### Calculated ionisation energy, band gap, surface energy and electron affinity for films with (111) faces that contain chlorine

We calculated ionisation energy, band gap, surface energy and electron affinity for 7 films with (111) faces that contain chlorine. The method was PBE and the program was VASP. The results are collected in the table below.

```
crystal,crystal structure,film,ionisation energy (eV),band gap (eV),surface energy (J/m²),electron affinity (eV)
Cs2TeCl6(111),Fm-3m,6.2 Å,6.15,2.87,0.051,3.29
Tl2SnCl6(111),Fm-3m,5.9 Å,7.38,2.79,0.023,4.59
Rb2TeCl6(111),Fm-3m,18.3 Å,6.22,2.70,0.044,3.52
Rb2TiCl6(111),Fm-3m,17.7 Å,6.70,2.21,0.056,4.49
K2PtCl6(111),Fm-3m,11.5 Å,6.70,1.95,0.061,4.75
Cs2PbCl6(111),Fm-3m,12.5 Å,6.96,1.54,0.051,5.43
K2PdCl6(111),Fm-3m,23.0 Å,6.84,1.21,0.063,5.63
```

The ionisation energy is highest for Tl2SnCl6(111) (7.38 eV) and lowest for Cs2TeCl6(111) (6.15 eV). For most crystals here, the electron affinity and the ionisation energy change in the same direction. A larger electron affinity usually comes with a higher ionisation energy. Not every pair fits. Compare K2PdCl6(111) (electron affinity 5.63 eV, ionisation energy 6.84 eV) with Tl2SnCl6(111) (electron affinity 4.59 eV, ionisation energy 7.38 eV). The electron affinity is larger for K2PdCl6(111), and yet the ionisation energy is lower.